# Nitrogen vacancies: maximum shift of a host atom, defect formation energy and density of states near the Fermi level

Below are the maximum shift of a host atom, defect formation energy and density of states near the Fermi level of 10 nitrogen vacancies. All values were calculated with PBEsol using Quantum ESPRESSO 7.5.

| crystal | crystal structure | defect | max. shift of a host atom (Å) | defect formation energy (eV) | DOS within 0.4 eV of the Fermi level (states/eV per atom) |
|---|---|---|---|---|---|
| Al6PN5 | P3m1 | N vacancy (site 2 of 5), cell of 35 atoms | 0.13 | 5.83 | 0.17 |
| Ti5C2N3 | C2/m | N vacancy (site 2 of 2), cell of 29 atoms | 0.11 | 2.78 | 0.32 |
| Ti3InN4 | Pm-3m | N vacancy (next to 6 Ti), cell of 31 atoms | 0.19 | 2.08 | 0.36 |
| HfNbCN | P4/mmm | N vacancy, +1.5% biaxial strain in the (001) plane, cell of 31 atoms | 0.07 | 3.33 | 0.36 |
| Hf4N3 | R3m | N vacancy (site 1 of 3), cell of 27 atoms | 0.06 | 0.05 | 0.45 |
| Hf4CN2 | Cmme | N vacancy (site 2 of 2), cell of 27 atoms | 0.09 | 3.45 | 0.46 |
| TaNbN | P3m1 | N vacancy, cell of 26 atoms | 0.04 | 3.05 | 0.49 |
| Ti2CrN3 | P-3m1 | N vacancy (next to 6 Ti), cell of 23 atoms | 0.06 | 2.95 | 0.50 |
| Hf8N5 | P-4m2 | N vacancy (site 1 of 4), cell of 25 atoms | 0.08 | 0.13 | 0.52 |
| Nb6CN2 | P-3m1 | N vacancy, cell of 35 atoms | 0.03 | 3.68 | 0.54 |

At the top end of the maximum shift of a host atom column is the N vacancy in Ti3InN4 (0.19 Å), and at the bottom end is the N vacancy in Nb6CN2 (0.03 Å). On the whole, the maximum shift of a host atom goes down as the density of states near the Fermi level goes up, although some crystals may not fit the trend. A case that breaks the pattern is the N vacancy in Hf8N5 next to the N vacancy in Hf4N3. Its density of states near the Fermi level is higher, 0.52 states/eV per atom compared with 0.45 states/eV per atom, and still its maximum shift of a host atom is larger, 0.08 Å compared with 0.06 Å. The mean maximum shift of a host atom is 0.05 Å among the 3 crystals that contain niobium and 0.10 Å among those that don't.